A comparison of point defects in crystals that contain indium by gap between filled and empty levels, maximum shift of a host atom and outward shift of the neighbours

The table below lists the gap between filled and empty levels, maximum shift of a host atom and outward shift of the neighbours of 10 point defects in crystals that contain indium, all of which I calculated with PBEsol in VASP.

<table>
<tr><th>crystal</th><th>crystal structure</th><th>defect</th><th>gap between filled and empty levels (eV)</th><th>max. shift of a host atom (Å)</th><th>mean outward shift of neighbours (Å)</th></tr>
<tr><td>Sc5InN6</td><td>C2/m</td><td>N vacancy (next to 1 In and 5 Sc), cell of 35 atoms</td><td>0.000</td><td>0.22</td><td>0.1</td></tr>
<tr><td>GaInN2</td><td>I-42d</td><td>Ga vacancy, cell of 31 atoms</td><td>0.021</td><td>0.23</td><td>0.2</td></tr>
<tr><td>YSc2InN4</td><td>R3m</td><td>Y-on-Sc antisite (site 1 of 2), cell of 32 atoms</td><td>0.639</td><td>0.07</td><td>0.1</td></tr>
<tr><td>ScInN2</td><td>Pmm2</td><td>Sc-on-In antisite (site 1 of 3), cell of 24 atoms</td><td>1.240</td><td>0.08</td><td>−0.1</td></tr>
<tr><td>Al6InAs2P5</td><td>Imm2</td><td>P-on-As antisite (next to 2 Al and 2 In), cell of 28 atoms</td><td>1.220</td><td>0.06</td><td>−0.1</td></tr>
<tr><td>AlGaInSb3</td><td>Imm2</td><td>Sb-on-In antisite, +2% biaxial strain in the (100) plane, cell of 30 atoms</td><td>0.076</td><td>0.15</td><td>0.1</td></tr>
<tr><td>Al2In4Sb3As3</td><td>Cm</td><td>Sb-on-In antisite (site 4 of 4), cell of 24 atoms</td><td>0.000</td><td>0.95</td><td>0.1</td></tr>
<tr><td>InAlSb2</td><td>P-4m2</td><td>Sb vacancy, cell of 31 atoms</td><td>0.000</td><td>0.73</td><td>−0.2</td></tr>
<tr><td>YSc3InN5</td><td>Imm2</td><td>Sc vacancy (site 3 of 3), cell of 29 atoms</td><td>0.000</td><td>0.24</td><td>0.2</td></tr>
<tr><td>Al2GaInN4</td><td>Cm</td><td>Al-on-Ga antisite, cell of 32 atoms</td><td>1.758</td><td>0.06</td><td>0.0</td></tr>
</table>

The maximum shift of a host atom and the gap between filled and empty levels mostly move in opposite directions: when the maximum shift of a host atom is larger, the gap between filled and empty levels is usually smaller. For the Ga vacancy in GaInN2 and the N vacancy in Sc5InN6, the relation is reversed. The maximum shift of a host atom of the Ga vacancy in GaInN2 is larger (0.23 Å against 0.22 Å), but its gap between filled and empty levels is larger (0.021 eV against 0.000 eV). The 3 crystals that contain antimony have a mean gap between filled and empty levels of 0.025 eV, while the others have a mean of 0.697 eV.